# Calculated lattice parameter b, mean nearest-neighbour distance and formation energy of crystals of space group Pmmm that contain molybdenum

For 6 crystals of space group Pmmm that contain molybdenum, the lattice parameter b, mean nearest-neighbour distance and formation energy were calculated with LDA using GPAW, and the results are collected in the following table. The mean atomic mass follows from the chemical formula alone and is not a result of the calculations.

```
crystal       b (Å)  mean atomic mass (u)  mean nearest-neighbour distance (Å)  formation energy (eV/atom)
TiTaMo2       4.333                 105.2                                2.672                     -0.0862
Ti4TaAl9Mo2   5.497                  50.4                                2.730                     -0.3267
CoNiIrMo      3.602                 101.4                                2.548                     -0.1203
TiMoSi2       3.903                  50.0                                2.532                     -0.4170
Ti4TaNbAl9Mo  5.531                  50.3                                2.754                     -0.3496
TaW2Mo        4.440                 161.1                                2.722                     -0.1131
```

A tendency can be seen for the mean nearest-neighbour distance to be larger in crystals whose lattice parameter b is larger. TiMoSi2 and CoNiIrMo run against this tendency: the lattice parameter b of TiMoSi2 is larger (3.903 Å against 3.602 Å), yet its mean nearest-neighbour distance is smaller (2.532 Å against 2.548 Å). At one end of the range lies Ti4TaNbAl9Mo, with a lattice parameter b of 5.531 Å. At the other lies CoNiIrMo, with 3.602 Å. Whether all of these crystals can actually be made is not shown by calculations of this kind, and some of them exist only on paper.